Using VASP, the mean nearest-neighbour distance, band gap, surface energy and ionisation energy of 10 films with (010) faces were calculated with PBEsol. The results are set out in the table below.

| crystal | crystal structure | film | mean nearest-neighbour distance (Å) | band gap (eV) | surface energy (J/m²) | ionisation energy (eV) |
|---|---|---|---|---|---|---|
| InAlN2(010) | Pna2_1 | 6.6 Å | 1.898 | 1.29 | 1.9 | 5.590 |
| Y2HfGeO7(010) | Cm | 9.3 Å | 1.903 | 3.70 | 1.2 | 5.779 |
| Sc4AlN5(010) | Immm | 4.4 Å | 2.096 | 0.70 | 1.2 | 3.565 |
| Hf3TiO8(010) | Immm | 10.1 Å | 1.955 | 2.20 | 1.2 | 7.252 |
| Ag3SnP7(010) | P2_1/m | 16.5 Å | 2.281 | 0.24 | 1.0 | 5.107 |
| IrSbTe(010) | Pca2_1 | 12.8 Å | 2.595 | 0.38 | 1.0 | 4.960 |
| SrF2(010) | Pnma | 5.7 Å | 2.355 | 6.18 | 0.6 | 7.418 |
| Zn5SeS4(010) | Cm | 5.7 Å | 2.281 | 2.21 | 0.5 | 5.910 |
| MgV2O6(010) | C2/m | 3.5 Å | 1.722 | 2.48 | 0.4 | 7.421 |
| RbHfAgTe3(010) | P2_1/m | 4.2 Å | 2.858 | 1.42 | 0.3 | 5.231 |

On the whole, the band gap is larger where the ionisation energy is higher, though the tendency is not without exceptions. The tendency has exceptions. One is Hf3TiO8(010), which has a higher ionisation energy than Y2HfGeO7(010) (7.252 eV against 5.779 eV) but a band gap of 2.20 eV, smaller than the 3.70 eV of Y2HfGeO7(010). The largest band gap in the table belongs to SrF2(010), at 6.18 eV, and the smallest to Ag3SnP7(010), at 0.24 eV.